For 11 crystals that contain tantalum I calculated the longitudinal speed of sound, density and maximum zone-centre phonon frequency without LO shift with PET-OMat-S, using UPET, and collected the results in the table below.

| crystal | structure | longitudinal speed of sound (km/s) | density (g/cm³) | max. phonon at Γ, no LO shift (cm⁻¹) |
|---|---|---|---|---|
| TaSi7C8 | P3m1 | 8.94 | 4.484 | 885.4 |
| TaSi4C5 | P3m1 | 8.40 | 5.218 | 848.0 |
| TaSi4C5 | Cm | 8.23 | 5.220 | 837.8 |
| TaNbN2 | Pmma | 7.05 | 11.566 | 644.5 |
| Ta4VC5 | Immm | 6.51 | 12.757 | 674.6 |
| TiTaO4 | Pmn2_1 | 6.46 | 7.056 | 665.7 |
| Ta3NiC4 | Immm | 6.13 | 12.938 | 928.4 |
| TaIr2RuO8 | Cmm2 | 6.11 | 9.776 | 772.2 |
| TiTaSi | P3_212 | 5.60 | 8.866 | 308.8 |
| Ta2Ni5Pd5 | Pmmm | 4.96 | 11.930 | 227.0 |
| TaNbW2 | P4mm | 4.55 | 15.559 | 230.0 |

- On the whole, longitudinal speed of sound and density move in opposite directions here. Where the longitudinal speed of sound is higher, the density is usually lower.
- Compare Ta4VC5 with TiTaSi. Although Ta4VC5 has the higher longitudinal speed of sound, 6.51 km/s against 5.60 km/s, its density of 12.757 g/cm³ is higher than that of TiTaSi, 8.866 g/cm³.
- Likewise, TaNbN2 does not follow the pattern when compared with TiTaO4. Its longitudinal speed of sound is higher, at 7.05 km/s against 6.46 km/s, while its density, at 11.566 g/cm³, is higher than that of TiTaO4, which is 7.056 g/cm³.